## Calculated band gaps for crystals that contain oxygen

For this exercise we calculated the band gaps of 7 crystals that contain oxygen with r2SCAN+D3(BJ), using VASP 6.6.1, and collected the results in the table. The crystal structures had been relaxed with PBEsol before these calculations. The column with the mean atomic mass comes straight from the formula, not from the calculations.

<table>
<tr><th>crystal</th><th>band gap (eV)</th><th>mean atomic mass (u)</th></tr>
<tr><td>InCuH2O2 (C2)</td><td>0.00</td><td>35.40</td></tr>
<tr><td>GeO2 (P2_13)</td><td>3.96</td><td>34.88</td></tr>
<tr><td>Li2CdGeO4 (Pmn2_1)</td><td>3.13</td><td>32.86</td></tr>
<tr><td>KZn2BO3F2 (R32)</td><td>3.92</td><td>29.63</td></tr>
<tr><td>SiGeO4 (I4_1md)</td><td>3.80</td><td>27.45</td></tr>
<tr><td>Al2O3 (R-3c)</td><td>7.04</td><td>20.39</td></tr>
<tr><td>SiO2 (P4_32_12)</td><td>6.21</td><td>20.03</td></tr>
</table>

The band gap ranges from 0.00 eV for InCuH2O2 to 7.04 eV for Al2O3. In most cases, the crystal with the higher mean atomic mass has the smaller band gap. A counterexample is found in GeO2 and SiGeO4: 34.88 u against 27.45 u in mean atomic mass, so GeO2 has the higher mean atomic mass, but 3.96 eV against 3.80 eV in band gap, so its band gap is larger. With a mean atomic mass of 35.40 u and 34.88 u, InCuH2O2 and GeO2 are almost alike in this respect. Their band gap is not: 0.00 eV against 3.96 eV.

A calculation like this cannot show that a crystal can be made, and some of the crystals listed have so far existed only on paper.